### Worked example: band gap, ionisation energy and electron affinity of films that contain germanium

For this exercise, 10 films that contain germanium were calculated with PBE0@PBE in GPAW, and the table gives their band gap, ionisation energy and electron affinity. The atomic positions and cell shapes come from an earlier relaxation with PBE.

```json
[
  {"crystal": "GeSnO4(100)", "crystal structure": "Cmmm", "film": "6.5 Å", "band gap (eV)": 3.25, "ionisation energy (eV)": 9.9, "electron affinity (eV)": 6.667},
  {"crystal": "Ge2SnN4(010)", "crystal structure": "P2_1/m", "film": "4.8 Å", "band gap (eV)": 1.38, "ionisation energy (eV)": 7.1, "electron affinity (eV)": 5.684},
  {"crystal": "SiGeO4(001)", "crystal structure": "P2_1", "film": "21.4 Å", "band gap (eV)": 5.24, "ionisation energy (eV)": 9.9, "electron affinity (eV)": 4.668},
  {"crystal": "GeO2(0001)", "crystal structure": "P3_121", "film": "9.6 Å", "band gap (eV)": 6.07, "ionisation energy (eV)": 10.1, "electron affinity (eV)": 3.979},
  {"crystal": "Si2GeN4(010)", "crystal structure": "P2_1/m", "film": "6.0 Å", "band gap (eV)": 3.56, "ionisation energy (eV)": 7.4, "electron affinity (eV)": 3.849},
  {"crystal": "GeSnN2(010)", "crystal structure": "Ima2", "film": "3.9 Å", "band gap (eV)": 2.61, "ionisation energy (eV)": 5.8, "electron affinity (eV)": 3.232},
  {"crystal": "CsGeBr3(11-20)", "crystal structure": "R3m", "film": "16.0 Å", "band gap (eV)": 3.46, "ionisation energy (eV)": 6.4, "electron affinity (eV)": 2.904},
  {"crystal": "Si5Ge(11-20)", "crystal structure": "P3m1", "film": "5.9 Å, H-capped", "band gap (eV)": 2.82, "ionisation energy (eV)": 5.6, "electron affinity (eV)": 2.753},
  {"crystal": "SiGe5(100)", "crystal structure": "I-4m2", "film": "6.1 Å, H-capped", "band gap (eV)": 2.62, "ionisation energy (eV)": 5.4, "electron affinity (eV)": 2.749},
  {"crystal": "Cs2GeF6(110)", "crystal structure": "Fm-3m", "film": "9.7 Å", "band gap (eV)": 8.86, "ionisation energy (eV)": 10.3, "electron affinity (eV)": 1.450}
]
```

- If we order the crystals by ionisation energy, the band gap mostly increases along the list as well.
- Not every pair follows this. Although Ge2SnN4(010) has a higher ionisation energy than Si5Ge(11-20) (7.1 eV against 5.6 eV), its band gap is smaller (1.38 eV against 2.82 eV).
- Looking down the band gap column, the largest value belongs to Cs2GeF6(110) (8.86 eV) and the smallest to Ge2SnN4(010) (1.38 eV).